MACE 0.3.16 calculations with MACE-MPA-0 gave the lattice parameter a and density of the 9 crystals with the antifluorite structure in the table.

```
crystal   a (Å)  density (g/cm³)
K2Se     7.7400            2.251
Na2Se    6.8434            2.590
Li2Se    6.0497            2.785
Rb2Se    8.1918            3.020
Li2Te    6.5154            3.398
Ti2Ru    5.9857            6.095
Ag2Se    6.4340            7.349
Ti2Pt    6.1105            8.466
Rh2As    5.7128           10.001
```

In this table, a higher density usually comes with a smaller lattice parameter a. The tendency fails for Rb2Se compared with Na2Se. Its density is higher (3.020 g/cm³ against 2.590 g/cm³), but its lattice parameter a is larger (8.1918 Å against 6.8434 Å).